## Films that contain nitrogen and their minimum direct gap and ionisation energy

We calculated the minimum direct gap and ionisation energy of 19 films that contain nitrogen with PBE0@PBE, using GPAW, and collected the results in the table. The structures used here come from an earlier relaxation with r2SCAN, a different method.

<table>
<tr><th>crystal</th><th>crystal structure</th><th>film</th><th>minimum direct gap (eV)</th><th>ionisation energy (eV)</th></tr>
<tr><td>HfMoN2O2(001)</td><td>C2/m</td><td>13.0 Å</td><td>3.275</td><td>8.150</td></tr>
<tr><td>Li2CN2(100)</td><td>I4/mmm</td><td>5.5 Å</td><td>5.139</td><td>6.016</td></tr>
<tr><td>AlGa4InN6(010)</td><td>Cm</td><td>4.9 Å</td><td>3.130</td><td>6.909</td></tr>
<tr><td>Ge3N4(0001)</td><td>P6_3/m</td><td>4.6 Å</td><td>2.325</td><td>7.303</td></tr>
<tr><td>AlGaInN3(100)</td><td>P2_1</td><td>9.8 Å</td><td>3.175</td><td>6.605</td></tr>
<tr><td>Li4HN(001)</td><td>I4_1/a</td><td>7.4 Å</td><td>2.770</td><td>3.577</td></tr>
<tr><td>Ge2N2O(110)</td><td>Cmc2_1</td><td>9.8 Å</td><td>4.392</td><td>7.858</td></tr>
<tr><td>GaN(110)</td><td>zinc blende</td><td>6.4 Å</td><td>3.567</td><td>7.004</td></tr>
<tr><td>BN(110)</td><td>zinc blende</td><td>7.7 Å</td><td>5.364</td><td>7.861</td></tr>
<tr><td>CaCN2(11-20)</td><td>R-3m</td><td>3.7 Å</td><td>5.301</td><td>6.533</td></tr>
<tr><td>P3N5(100)</td><td>Imm2</td><td>5.2 Å</td><td>4.023</td><td>7.973</td></tr>
<tr><td>AlN(10-10)</td><td>P6_3/mmc</td><td>14.3 Å</td><td>3.756</td><td>5.776</td></tr>
<tr><td>LiSi2N3(110)</td><td>Cmc2_1</td><td>4.6 Å</td><td>5.484</td><td>6.452</td></tr>
<tr><td>CaCd2C3N6(010)</td><td>C2/m</td><td>10.7 Å</td><td>4.666</td><td>6.495</td></tr>
<tr><td>HfNbNO3(100)</td><td>P2_1</td><td>14.9 Å</td><td>4.805</td><td>8.231</td></tr>
<tr><td>H4BrN(110)</td><td>P-43m</td><td>8.4 Å</td><td>5.604</td><td>6.780</td></tr>
<tr><td>KNO3(11-20)</td><td>R3m</td><td>11.0 Å</td><td>5.996</td><td>7.956</td></tr>
<tr><td>Ga3AlN4(010)</td><td>Cm</td><td>6.3 Å</td><td>4.020</td><td>7.083</td></tr>
<tr><td>Al2InN3(110)</td><td>Cmc2_1</td><td>4.9 Å</td><td>2.802</td><td>6.184</td></tr>
</table>

Among these crystals, Ge3N4(0001) has the smallest minimum direct gap (2.325 eV) and KNO3(11-20) the largest (5.996 eV). The ionisation energy does not follow the minimum direct gap in any clear way here.

Take the 3 crystals that contain indium. Their mean minimum direct gap is 3.036 eV, against 4.405 eV for the others. With 2.770 eV and 2.802 eV, Li4HN(001) and Al2InN3(110) are close in minimum direct gap, yet their ionisation energy is quite different, 3.577 eV and 6.184 eV.